## Table: lattice parameter b, formation energy and lattice parameter a of crystals of space group Immm that contain nitrogen

The table below lists the lattice parameter b, formation energy and lattice parameter a of 8 crystals of space group Immm that contain nitrogen, calculated with MACE-MPA-0+D3(BJ) in MACE 0.3.16.

| crystal | b (Å) | formation energy (eV/atom) | a (Å) |
|---|---|---|---|
| YAl4N5 | 4.380 | -1.2878 | 2.965 |
| Sc3Al2N5 | 4.382 | -1.7120 | 3.050 |
| YGa4N5 | 4.514 | -0.4430 | 3.075 |
| YSc4N5 | 4.573 | -2.0326 | 3.223 |
| LuSc2N3 | 4.568 | -2.0953 | 3.223 |
| YSc2N3 | 4.641 | -1.9874 | 3.259 |
| YIn4N5 | 4.754 | -0.2794 | 3.347 |
| YSc2In2N5 | 4.645 | -1.1494 | 3.281 |

In this table there is no clear relation between the lattice parameter b and the formation energy. The series YAl4N5 -1.2878 eV/atom, YGa4N5 -0.4430 eV/atom, YIn4N5 -0.2794 eV/atom differs in one element only, taken successively down its group. Along it, the formation energy rises each time.